Calculations with MACE-MPA-0 in MACE provide the elastic constant C13, elastic constant C11 and maximum zone-centre phonon frequency without LO shift of the 20 crystals that contain zirconium shown in the table below.

```
crystal      structure  C13 (GPa)  C11 (GPa)  max. phonon at Γ, no LO shift (cm⁻¹)
Zr2Hf2NbO10       R-3m      217.7      381.5                                604.58
Zr4MoN5           R-3m      184.2      375.6                                458.16
Zr2CO           P4/mmm      141.3      401.0                                394.91
Zr2VMoN4          P4mm      140.9      407.5                                579.42
YZrN2             R-3m      116.5      377.4                                496.76
ZrCrN2          P4/mmm      115.1      372.1                                485.02
Zr2AlRh4Sb        R-3m      114.4      169.7                                338.23
Ba3ZrNb2O9       P-3m1      109.6      242.4                                563.26
Zr3NbO8         I4/mmm       95.8      519.3                                632.15
Zr3Al3Cu2Pt      P-62m       95.7      172.7                                298.17
ZrV2Si2         I4/mmm       88.6      140.9                                445.21
ZrAlCN             R3m       85.1      379.3                                622.06
Zr6ZnSb2         P-62m       74.1      167.4                                187.23
Zr3Ta2Si3     P6_3/mcm       72.1      313.5                                353.41
ZrO2          P4_2/nmc       64.0      310.0                                597.65
ZrHfO4           P-4m2       59.3      332.4                                629.74
ZrZn4As2P2      P4/mmm       56.0      120.6                                347.33
CaLu2ZrCu4        R-3m       42.0      126.7                                183.24
ZrZn4Bi2As2     P4/mmm       39.2       65.4                                162.07
BaZrS3        P6_3/mmc       18.7       66.6                                348.09
```

Of the crystals listed, Zr3NbO8 has the highest elastic constant C11, at 519.3 GPa, and ZrZn4Bi2As2 the lowest elastic constant C11, at 65.4 GPa. A higher maximum zone-centre phonon frequency without LO shift is, for the most part, accompanied by a higher elastic constant C11.

One departure concerns ZrO2 and Zr2CO. With a maximum zone-centre phonon frequency without LO shift of 597.65 cm⁻¹, ZrO2 exceeds Zr2CO (394.91 cm⁻¹), while its elastic constant C11, at 310.0 GPa, is lower than that of Zr2CO, at 401.0 GPa. The comparison of ZrHfO4 with Zr2VMoN4 likewise departs from the trend. Here ZrHfO4 exhibits the higher maximum zone-centre phonon frequency without LO shift (629.74 cm⁻¹ versus 579.42 cm⁻¹), yet its elastic constant C11 of 332.4 GPa is lower than the 407.5 GPa found for Zr2VMoN4. With a maximum zone-centre phonon frequency without LO shift of 353.41 cm⁻¹, Zr3Ta2Si3 closely matches BaZrS3 (348.09 cm⁻¹), but the elastic constant C11 of Zr3Ta2Si3, 313.5 GPa, is clearly distinct from the 66.6 GPa of BaZrS3. The mean elastic constant C11 is 117.8 GPa among the 3 crystals that contain zinc and 299.3 GPa among those that do not.